Calculated minimum optical phonon frequency and mean nearest-neighbour distance for crystals of three elements

Below you'll find 9 crystals of three elements with their minimum optical phonon frequency and mean nearest-neighbour distance. These are calculated values. The method was rev-vdW-DF2, run in Quantum ESPRESSO 7.5.

| crystal | structure | min. optical phonon at Γ (cm⁻¹) | mean nearest-neighbour distance (Å) |
|---|---|---|---|
| LiBiO2 | P4mm | 214.65 | 2.06 |
| ZnSnO2 | P4mm | 145.27 | 2.07 |
| SnPb3O6 | R3 | 82.64 | 2.16 |
| GaInS2 | Cm | 77.96 | 2.42 |
| MgSnS2 | P4mm | 67.63 | 2.55 |
| BiBrO | P4/nmm | 62.42 | 2.63 |
| Ba2SeS | P4/mmm | 56.47 | 3.25 |
| SnPbBr4 | C2/m | 25.77 | 3.02 |
| In2SeS | P-6m2 | 17.59 | 2.61 |

Mean nearest-neighbour distance and minimum optical phonon frequency mostly move in opposite directions. Where the mean nearest-neighbour distance is larger, the minimum optical phonon frequency is usually lower. Ba2SeS is one case that doesn't fit. Its mean nearest-neighbour distance of 3.25 Å is larger than the 2.61 Å of In2SeS. Its minimum optical phonon frequency of 56.47 cm⁻¹ is higher than the 17.59 cm⁻¹ of In2SeS. The largest mean nearest-neighbour distance belongs to Ba2SeS, with 3.25 Å. The smallest belongs to LiBiO2, with 2.06 Å.